A comparison of density and volume per atom in crystals that contain oxygen

For this report, 16 crystals that contain oxygen were studied. Their density and volume per atom, as calculated with SevenNet-l3i5 in SevenNet 0.13.0, are shown in the table.

```
crystal              density (g/cm³)  volume per atom (Å³)
LuYV2O8 (I-4)                    5.7                  11.9
Zr2SiGeO8 (I-4m2)                4.8                  11.8
Si2SnPbO8 (Pmmm)                 6.5                  10.9
Ga2Cu4O7 (P6_3/mmc)              5.7                  11.4
CrPdO2 (C2/m)                    6.7                  11.8
RuPbO3 (I4/mcm)                  9.3                  12.8
GaAgO2 (Cmmm)                    5.7                  15.2
CaSn2PbO6 (Amm2)                 7.1                  13.7
Ti3SnO8 (C2/m)                   4.8                  11.2
ScAl2BiO6 (R3)                   6.3                  10.7
CaCO3 (Pnma)                     2.6                  12.9
HfTiGe2O8 (Cmmm)                 6.5                  10.7
Mg2GeO4 (I-42d)                  3.5                  12.5
LiNbO3 (R-3)                     4.2                  11.7
LiGaO2 (P3m1)                    4.0                  11.1
ZrTi3O8 (C222)                   4.0                  12.5
```

Knowing the density of a crystal here does not say much about its volume per atom. Density follows directly from two quantities, the mean atomic mass and the volume per atom, as their ratio. For masses in u and volumes in Å³, the conversion to g/cm³ is a multiplication by 1.6605.